For 8 sheets that contain antimony I calculated the minimum direct gap and electron affinity with LDA, using PySCF. The results are in the table. Structure relaxation was done earlier, with r2SCAN+D3(BJ).

| crystal | form | minimum direct gap (eV) | electron affinity (eV) |
|---|---|---|---|
| BiSbSe3 | 2 layers | 0.4 | 5.203 |
| BiSb3Te3Se3 | single layer | 0.9 | 4.842 |
| Sb2Te2Se | 2 layers | 0.4 | 4.787 |
| Bi4Sb2Te9 | 2 layers | 0.5 | 4.720 |
| BiSbTe3 | single layer | 1.0 | 4.625 |
| Sb2Te3 | single layer | 0.9 | 4.539 |
| Sb2S3 | 2 layers | 1.3 | 4.397 |
| AgSbP2Se6 | single layer | 1.4 | 4.371 |

- Sorting by minimum direct gap roughly reverses the order by electron affinity, since larger minimum direct gaps tend to come with smaller electron affinities.
- An exception is BiSb3Te3Se3: its minimum direct gap is larger than that of Bi4Sb2Te9 (0.9 eV against 0.5 eV), yet its electron affinity is larger (4.842 eV against 4.720 eV).
- Among the entries, 4 crystals contain bismuth. Their mean electron affinity is 4.848 eV, while the others average 4.524 eV.